Defect formation energy, outward shift of the neighbours and maximum shift of a host atom of vanadium vacancies

We calculated the defect formation energy, outward shift of the neighbours and maximum shift of a host atom of 7 vanadium vacancies with r2SCAN, using the unnamed plane-wave code, and collected the results in the table.

```
crystal    crystal structure                                     defect  defect formation energy (eV)  mean outward shift of neighbours (Å)  max. shift of a host atom (Å)
TiVSi2Ge2               F222                V vacancy, cell of 35 atoms                          2.82                                   0.0                           0.13
LuVO4               I4_1/amd                V vacancy, cell of 35 atoms                         17.36                                   0.0                           0.11
V5P3N               P6_3/mcm  V vacancy (8-fold site), cell of 35 atoms                          0.57                                  −0.1                           0.10
Mg2VO3                  Immm                V vacancy, cell of 47 atoms                          0.92                                   0.1                           0.17
V3Si                   Pm-3n                V vacancy, cell of 31 atoms                          1.64                                   0.0                           0.18
MgVO2                   C2/m                V vacancy, cell of 31 atoms                          0.47                                   0.1                           0.12
TaVC2                   R-3m                V vacancy, cell of 27 atoms                          4.47                                   0.1                           0.10
```

Sorting by maximum shift of a host atom does not sort the crystals by defect formation energy in any clear way, so the two seem unrelated in this table.